### Elastic constant C12, minimum optical phonon frequency and volume per atom across crystals of space group P4/mmm that contain iodine

This table holds calculated values of elastic constant C12, minimum optical phonon frequency and volume per atom for 18 crystals of space group P4/mmm that contain iodine. The calculations used PET-OMAD-S and were run in UPET 0.3.1.

```
crystal,C12 (GPa),min. optical phonon at Γ (cm⁻¹),volume per atom (Å³)
YTi2S4I,60,38.32,24.655
CsCuICl,14,-132.02,37.716
K3I2Br,4,24.75,35.364
Rb3I2Br,5,27.25,38.720
Cs2NaInI6,6,-53.73,43.743
Tl3I2Br,14,13.88,33.473
Cs2YAgI6,8,13.78,43.107
Tl2IBr,24,14.53,38.159
LuBi2IO4,78,47.96,17.841
Na5ICl4,20,-62.19,25.112
SrLi4Se2I2,19,22.93,27.328
CsHgIBr2,18,10.33,36.423
Mg2CdPI2Cl,33,-87.71,25.746
Cs2InAgI6,11,-28.47,40.328
LaSc2S4I,54,18.60,29.951
CsCaIBr2,9,-26.03,38.817
MgZr2IN3,122,39.37,15.107
CsCdIBr2,17,13.97,35.559
```

At the top of the volume per atom range stands Cs2NaInI6 with 43.743 Å³. At the bottom stands MgZr2IN3 with 15.107 Å³. The elastic constant C12 and the volume per atom tend to move in opposite directions. Where the elastic constant C12 is higher, the volume per atom is mostly smaller. Compare Tl2IBr and Tl3I2Br: the elastic constant C12 is 24 GPa for Tl2IBr and 14 GPa for Tl3I2Br, while the volume per atom is 38.159 Å³ and 33.473 Å³. Against the tendency, the volume per atom of Tl2IBr is larger. Among the 7 crystals that contain caesium, the volume per atom averages 39.385 Å³. Outside this group the average is 28.314 Å³. Negative entries in the phonon table stand for imaginary frequencies. Where they appear, the structure is not stable in this form.